Crystals that contain lead: band gaps

Calculation setup: r2SCAN+rVV10, code VASP. The table gives band gaps for 7 crystals that contain lead. Structures were not relaxed at this level but taken from a PBE relaxation. Note on the mass column: it is determined by the formula and involves no calculation.

```json
[
  {"crystal": "SnPb3 (R3m)", "band gap (eV)": 0.0, "mean atomic mass (u)": 185.1},
  {"crystal": "Hg2Pb2Se3S (Pm)", "band gap (eV)": 0.6, "mean atomic mass (u)": 135.6},
  {"crystal": "Cd2Pb2Se3S (Pm)", "band gap (eV)": 0.8, "mean atomic mass (u)": 113.5},
  {"crystal": "Pb2BiPS6 (C2/m)", "band gap (eV)": 0.0, "mean atomic mass (u)": 84.7},
  {"crystal": "CsPbF3 (cubic perovskite)", "band gap (eV)": 3.3, "mean atomic mass (u)": 79.4},
  {"crystal": "La2TiPbO6 (R-3)", "band gap (eV)": 2.5, "mean atomic mass (u)": 62.9},
  {"crystal": "PbSb2As2O9 (I4/mmm)", "band gap (eV)": 0.0, "mean atomic mass (u)": 53.2}
]
```

Sorted by mean atomic mass, the band gap values are scattered without a clear pattern.